For 11 crystals of space group P-6m2 we calculated the volume per atom and density with PBE in the unnamed code, and the results are gathered in the table below. Unlike the other columns, the mean atomic mass comes straight from the formula rather than from the calculations.

```
crystal	mean atomic mass (u)	volume per atom (Å³)	density (g/cm³)
ScBe4Al2B3	16.74	12.81	2.17
B	10.81	6.41	2.80
ZrH4	19.05	8.03	3.94
GaO	42.86	15.26	4.66
InMoSe3	89.54	27.36	5.43
WSi4	59.24	17.67	5.57
Au2TeS3	102.95	26.45	6.46
Fe4Si	50.29	12.73	6.56
Bi2Te3	160.15	38.20	6.96
Ta2Bi2O	159.17	21.20	12.47
ZrTa3N4	86.26	11.28	12.70
```

- There is a general tendency for the volume per atom to be larger in crystals whose mean atomic mass is higher, with some exceptions.
- ZrTa3N4 and GaO break the pattern: ZrTa3N4 has the higher mean atomic mass of the two (86.26 u versus 42.86 u), and still its volume per atom (11.28 Å³) is smaller than that of GaO (15.26 Å³).
- Bi2Te3 shows the largest volume per atom in this set, 38.20 Å³, and B the smallest, 6.41 Å³.
- Bi2Te3 and Ta2Bi2O match closely in mean atomic mass (160.15 u versus 159.17 u) but are well apart in volume per atom, where Bi2Te3 has 38.20 Å³ and Ta2Bi2O has 21.20 Å³.

Because PBE usually gives slightly larger volumes than measured, the densities it yields are usually slightly too low.